## Crystals of space group P3m1 that contain carbon: calculated maximum zone-centre phonon frequency without LO shift and static permittivity

The table lists maximum zone-centre phonon frequency without LO shift and static permittivity for 11 crystals of space group P3m1 that contain carbon. All values were calculated with PBE in VASP.

```
crystal  max. phonon at Γ, no LO shift (cm⁻¹)  static relative permittivity
CaBe2CS                                   840                          14.6
TiSi5C6                                   885                          13.4
SiSnC2                                    831                          12.3
Si2SnC3                                   866                          11.6
Si3SnC4                                   877                          11.4
Si4SnC5                                   905                          11.2
Si7SnC8                                   926                          11.0
GeSiC2                                    837                          10.8
Si7GeC8                                   917                          10.6
Si5GeC6                                   908                          10.6
SiC2                                     1104                           9.2
```

- For the maximum zone-centre phonon frequency without LO shift, SiSnC2 marks the low end of the table and SiC2 the high end.
- The static permittivity and the maximum zone-centre phonon frequency without LO shift tend to move in opposite directions.
- TiSi5C6 and GeSiC2 go against the tendency. The static permittivity is higher for TiSi5C6, at 13.4 against 10.8. Its maximum zone-centre phonon frequency without LO shift is still higher, at 885 cm⁻¹ against 837 cm⁻¹.